## Results for crystals that contain tungsten: volume per atom and density

The volume per atom and density shown here for 8 crystals that contain tungsten come from PBEsol+D3(BJ) calculations run in GPAW 26.7.0. The column for mean atomic mass is derived from the formula alone.

| crystal | structure | mean atomic mass (u) | volume per atom (Å³) | density (g/cm³) |
|---|---|---|---|---|
| WMo | Cmmm | 139.9 | 15.1 | 15.4 |
| Co3W | Cu3Au type | 90.2 | 10.9 | 13.7 |
| WB2 | P6/mmm | 68.5 | 8.5 | 13.4 |
| WSeS | P-3m1 | 98.3 | 17.6 | 9.3 |
| NbW | Cmmm | 138.4 | 15.9 | 14.5 |
| TiW | Cmmm | 115.9 | 15.1 | 12.8 |
| TaW | Cmmm | 182.4 | 16.1 | 18.8 |
| WC | WC type | 97.9 | 10.1 | 16.1 |

Volume per atom ranges from 8.5 Å³ for WB2 to 17.6 Å³ for WSeS. Where the mean atomic mass is higher, the volume per atom tends to be larger too.

One exception is WMo: its mean atomic mass is higher than that of WSeS (139.9 u against 98.3 u), yet its volume per atom is smaller (15.1 Å³ against 17.6 Å³). For WSeS, mean atomic mass is 98.3 u and volume per atom is 17.6 Å³. For WC, mean atomic mass is nearly the same at 97.9 u, while volume per atom is clearly different at 10.1 Å³.